### Calculated work function and density of states near the Fermi level across sheets that contain sulfur

For 17 sheets that contain sulfur, the table gives the work function and density of states near the Fermi level that GPAW 26.7.0 yields at the LDA level. A relaxation with PBE+D3(BJ) precedes these calculations and fixes the structures.

```
crystal                        form  work function (eV)  DOS within 0.2 eV of the Fermi level (states/eV per atom)
VS2                        5 layers                5.78                                                       0.68
ReWS4                  single layer                4.58                                                       0.49
Nb2SnS6                single layer                5.87                                                       0.26
Ta2SiS2         parallel, S over Si                5.35                                                       0.36
Ta2PdS6                    2 layers                5.85                                                       0.16
Hf2TaSe4S2             single layer                5.30                                                       0.32
MoSnS4                     2 layers                6.19                                                       0.38
Cr2SeS2      turned 180°, S over Cr                5.22                                                       0.76
NbS2                       2 layers                6.42                                                       0.82
ReMoS4                 single layer                4.75                                                       0.51
TaS2             parallel, S over S                6.20                                                       0.76
MnS2             parallel, S over S                5.96                                                       0.44
TaSnSe2S2              single layer                5.59                                                       0.39
Sn2Pb2Se3S3            single layer                5.60                                                       0.58
Ta2WS6                 single layer                6.13                                                       0.55
ScNbSe2S2                  2 layers                6.00                                                       0.19
TaWMoS6                    2 layers                6.11                                                       0.36
```

Sorting by the density of states near the Fermi level leaves the work function without any clear pattern. At 6.42 eV, the work function of NbS2 exceeds that of every other crystal here, and at 4.58 eV, the work function of ReWS4 falls below all the rest. The mean work function reaches 6.10 eV among the 3 crystals that contain niobium and 5.62 eV among the rest.